Minimum direct gap, density and volume per atom in a set of crystals of two elements

This table holds calculated minimum direct gap, density and volume per atom for 17 crystals of two elements. The method was r2SCAN, run in VASP. Bear in mind that the mean atomic mass is not a computed value. The formula fixes it.

```
crystal               minimum direct gap (eV)  mean atomic mass (u)  density (g/cm³)  volume per atom (Å³)
MgH2 (Pa-3)                               3.9                   8.8              1.6                   9.1
LiF (zinc blende)                         8.8                  13.0              2.2                   9.8
BeS (NiAs type)                           4.0                  20.5              2.8                  12.4
B2S3 (P3_121)                             2.6                  23.6              2.1                  18.2
Na2S (Pnma)                               2.9                  26.0              2.1                  21.1
Na2S3 (Cmc2_1)                            1.7                  28.4              2.2                  21.2
MnF2 (rutile)                             3.1                  31.0              4.0                  13.0
K2S (antifluorite)                        2.9                  36.8              1.8                  33.9
RuO2 (fluorite)                           1.4                  44.4              8.0                   9.2
Si5Ge3 (P-43m)                            0.7                  44.8              3.5                  21.0
Si3Ge2 (R3m)                              1.2                  45.9              3.6                  21.1
GeS (wurtzite)                            1.7                  52.3              3.4                  25.3
Si5Ge7 (P3m1)                             0.6                  54.1              4.2                  21.6
Mg2Pb (antifluorite)                      0.7                  85.3              5.3                  26.5
Rb3Sb (Fm-3m)                             1.2                  94.5              3.6                  43.3
HfSe2 (P2_1/c)                            1.3                 112.1              8.0                  23.2
HgTe (P3_121)                             1.1                 164.1              8.3                  32.7
```

On the whole, a crystal with a higher mean atomic mass has a smaller minimum direct gap. This is a tendency, not a law. HfSe2 and Si5Ge3 break the pattern. With 112.1 u against 44.8 u, HfSe2 has the higher mean atomic mass. Its minimum direct gap of 1.3 eV is larger than the 0.7 eV of Si5Ge3.